Calculations with PBE in Quantum ESPRESSO 7.5 provided the band gap, mean nearest-neighbour distance and formation energy of 9 crystals of space group P3m1 that contain oxygen, which are listed in the table below.

| crystal | band gap (eV) | mean nearest-neighbour distance (Å) | formation energy (eV/atom) |
|---|---|---|---|
| K3CrAgSeO8 | 2.486 | 1.94 | −1.480 |
| MgZn5O6 | 0.998 | 2.00 | −1.620 |
| Zn3HgO4 | 0.000 | 2.02 | −1.062 |
| CaZnCd2O4 | 0.620 | 2.14 | −1.515 |
| BaSr2Ti2SnO9 | 2.507 | 2.14 | −2.782 |
| LiYTeO | 0.323 | 2.19 | −1.859 |
| LaY2ScO6 | 3.511 | 2.25 | −3.382 |
| LaYO3 | 4.042 | 2.33 | −3.421 |
| LaAgSO | 0.170 | 2.43 | −1.729 |

- The table shows a tendency for the formation energy to be lower in crystals whose band gap is larger.
- K3CrAgSeO8 and LiYTeO run against this tendency. K3CrAgSeO8 has the larger band gap of the two (2.486 eV and 0.323 eV), while its formation energy is higher (−1.480 eV/atom and −1.859 eV/atom).
- Splitting the table by whether the crystals contain zinc gives a mean band gap of 0.539 eV for those 3 and 2.173 eV for the rest.
- With 4.042 eV, the band gap of LaYO3 is the largest in the table. That of Zn3HgO4, 0.000 eV, is the smallest.